## Outward shift of the neighbours, maximum shift of a host atom and maximum atomic spin moment in a set of silicon vacancies

This table collects PBEsol results for the outward shift of the neighbours, maximum shift of a host atom and maximum atomic spin moment of 15 silicon vacancies. I performed the calculations with VASP.

```
crystal     crystal structure                                                                 defect  mean outward shift of neighbours (Å)  max. shift of a host atom (Å)  max. spin moment of an atom (μB)
Si3SnO8                    C2                             Si vacancy (site 1 of 2), cell of 23 atoms                                  -0.2                           0.58                               0.8
Li2TiSiO5              P4/nmm                                           Si vacancy, cell of 35 atoms                                  -0.2                           0.39                               0.7
SiO2                   P3_221                                           Si vacancy, cell of 26 atoms                                  -0.2                           0.53                               0.8
Co3Si2                  P-6m2                             Si vacancy (8-fold site), cell of 29 atoms                                   0.0                           0.24                               0.7
V2CoNiSi2                 R3m                   Si vacancy (next to 3 Co and 1 Ni), cell of 23 atoms                                   0.0                           0.07                               0.0
Ge2SiN4                P2_1/m                                           Si vacancy, cell of 27 atoms                                   0.1                           0.22                               0.7
Si3GeO8                   P-4                             Si vacancy (site 2 of 2), cell of 23 atoms                                   0.1                           0.20                               0.7
YTaSi2O8                I-4m2                             Si vacancy (site 1 of 2), cell of 35 atoms                                   0.1                           0.24                               0.6
MgSiO3                   Pnma                                           Si vacancy, cell of 39 atoms                                   0.2                           0.29                               0.4
MgZnSiO4           I2_12_12_1                                           Si vacancy, cell of 27 atoms                                   0.2                           0.58                               0.6
MgSiN2                 Pna2_1                                           Si vacancy, cell of 31 atoms                                   0.2                           0.29                               0.6
Si4SnC5                   I-4                                           Si vacancy, cell of 29 atoms                                   0.2                           0.23                               0.3
SnSiO4                   Cmmm  Si vacancy, +1.5% biaxial strain in the (010) plane, cell of 23 atoms                                   0.3                           0.41                               0.5
HfSi2GeO8                 I-4                             Si vacancy (site 1 of 2), cell of 23 atoms                                   0.3                           0.38                               0.6
Si3Ge2SnN8                 Pm                             Si vacancy (site 1 of 3), cell of 27 atoms                                   0.4                           0.88                               0.3
```

I find the largest maximum shift of a host atom for the Si vacancy in Si3Ge2SnN8 and the smallest for the Si vacancy in V2CoNiSi2, at 0.88 Å and 0.07 Å respectively. Sorting the crystals by maximum shift of a host atom reveals no clear pattern in the outward shift of the neighbours. Among the crystals, 4 contain tin. Their mean maximum shift of a host atom is 0.53 Å, compared with 0.31 Å for the others.